## Crystals of three elements and their elastic constant C12, band gap, Debye temperature and effective electron mass

We ran r2SCAN calculations in VASP 6.6.1 on 14 crystals of three elements, and what you see in the table are the resulting elastic constant C12, band gap, Debye temperature and effective electron mass.

| crystal | C12 (GPa) | band gap (eV) | elastic Debye temperature (K) | electron mass (mₑ) |
|---|---|---|---|---|
| MgAl2O4 (spinel) | 161.71 | 6.2 | 865 | 0.39 |
| Sc5InN6 (P4/mmm) | 80.24 | 0.5 | 795 | 0.27 |
| CaMg2N2 (P-3m1) | 64.83 | 2.8 | 741 | 0.25 |
| KMgF3 (cubic perovskite) | 44.20 | 8.3 | 578 | 0.52 |
| NbCoSi (half-Heusler) | 127.11 | 1.1 | 563 | 0.23 |
| CaSnO3 (R-3) | 127.39 | 3.7 | 487 | 0.38 |
| Ga4AsP3 (I-42m) | 58.17 | 1.7 | 423 | 0.36 |
| AlGa4As5 (I-4) | 42.00 | 1.3 | 359 | 0.07 |
| Li6BiAs (P4/mmm) | −11.87 | 0.9 | 341 | 0.34 |
| CdSiAs2 (I-42d) | 49.52 | 1.1 | 303 | 0.08 |
| CsCdF3 (cubic perovskite) | 39.41 | 4.1 | 289 | 0.42 |
| AlIn4As5 (I-4m2) | 26.15 | 0.5 | 271 | 0.04 |
| Cs2SnI6 (Fm-3m) | 7.87 | 0.5 | 101 | 0.25 |
| Cs2PtI6 (Fm-3m) | 7.75 | 0.7 | 99 | 0.41 |

For elastic constant C12, the two ends are MgAl2O4 at 161.71 GPa and Li6BiAs at −11.87 GPa. A crystal with a higher Debye temperature here usually also has a higher elastic constant C12, though it isn't a strict rule. Against the trend, CaMg2N2 has a higher Debye temperature than CaSnO3, 741 K against 487 K, and an elastic constant C12 that is lower, 64.83 GPa against 127.39 GPa.